Here are 9 crystals of space group P4/mmm that contain oxygen with their degree of spin polarisation near the Fermi level and density of states near the Fermi level. The values were calculated with PBE, using VASP 6.6.1. For the crystal structures, a relaxation with another method, PBEsol, was done first. Only the mean atomic mass is not a calculated value here. It is taken from the formula of each crystal.

```
crystal    degree of spin polarisation (%)  mean atomic mass (u)  DOS within 0.2 eV of the Fermi level (states/eV per atom)
La2ZrNiO6                               13                    52                                                       0.18
TiFePb2O6                               53                    61                                                       0.18
Ba2TaFeO6                               51                    61                                                       0.25
Ca2VFeO6                                47                    28                                                       0.27
Ca2TaFeO6                               54                    41                                                       0.29
Ca2NbFeO6                               57                    32                                                       0.29
La2ScRuO6                               24                    52                                                       0.33
SrFeCO2                                  2                    37                                                       0.36
Ce2AlBiO6                               95                    61                                                       1.20
```

The degree of spin polarisation near the Fermi level ranges from 2 % for SrFeCO2 up to 95 % for Ce2AlBiO6. If you sort the crystals by mean atomic mass, the degree of spin polarisation near the Fermi level jumps around without any clear trend. Look at Ca2VFeO6 47 %, Ca2NbFeO6 57 %, Ca2TaFeO6 54 %, where just one element goes down the periodic table within its group. The degree of spin polarisation near the Fermi level does not move in one direction along the series.

Whether all of these crystals can be made is not something these calculations show. Some of them exist only on paper.